Results for point defects in crystals that contain arsenic: outward shift of the neighbours and maximum shift of a host atom

For 14 point defects in crystals that contain arsenic, we calculated outward shift of the neighbours and maximum shift of a host atom with GFN1-xTB as implemented in tblite, and the results are collected below.

```
crystal,crystal structure,defect,mean outward shift of neighbours (Å),max. shift of a host atom (Å)
In4AsP3,P3m1,"In vacancy (site 4 of 4), cell of 31 atoms",-0.093,0.38
Ga7InAs8,Cm,"Ga vacancy (site 6 of 7), cell of 31 atoms",-0.144,0.19
B12BiSb2As3P6,Pm,"B vacancy (site 4 of 9), cell of 23 atoms",-0.167,0.28
GaAl3As4,R3m,"As vacancy (site 2 of 4), −2% biaxial strain in the (0001) plane, cell of 31 atoms",-0.541,0.78
AlGa3As3P,R3m,"P vacancy, cell of 31 atoms",-0.342,0.84
GaIn4AsP4,R3m,"P vacancy (site 2 of 4), cell of 29 atoms",-0.442,0.95
GaAlAs2,Cm,"Al-on-Ga antisite (site 2 of 4), cell of 32 atoms",-0.063,0.07
AlGa2As2P,I-4m2,"P-on-Ga antisite, cell of 30 atoms",0.002,0.22
Ga3AlAs4,Amm2,"Al vacancy, cell of 31 atoms",-0.067,0.08
AlGa2As3,Pm,"Al vacancy (site 2 of 2), cell of 23 atoms",-0.088,0.10
Ga4InAs2P3,R3m,"Ga vacancy (site 3 of 4), cell of 29 atoms",-0.109,0.12
Al3As2P,P3m1,"Al vacancy (next to 4 As), cell of 23 atoms",-0.167,0.21
Ga2AsP,P3m1,"Ga vacancy (next to 1 As and 3 P), cell of 35 atoms",-0.013,0.14
In2AsP,R3m,"As-on-In antisite (next to 1 As and 3 P), cell of 28 atoms",-0.200,0.60
```

As a rule, crystals with a larger outward shift of the neighbours here have a smaller maximum shift of a host atom, though not every pair follows it. The tendency does not hold for the P-on-Ga antisite in AlGa2As2P and the Al vacancy in AlGa2As3. The outward shift of the neighbours is 0.002 Å for the P-on-Ga antisite in AlGa2As2P and -0.088 Å for the Al vacancy in AlGa2As3, while the maximum shift of a host atom is 0.22 Å and 0.10 Å respectively, so the maximum shift of a host atom of the P-on-Ga antisite in AlGa2As2P is larger. The largest maximum shift of a host atom in the table belongs to the P vacancy in GaIn4AsP4 (0.95 Å), the smallest to the Al-on-Ga antisite in GaAlAs2 (0.07 Å).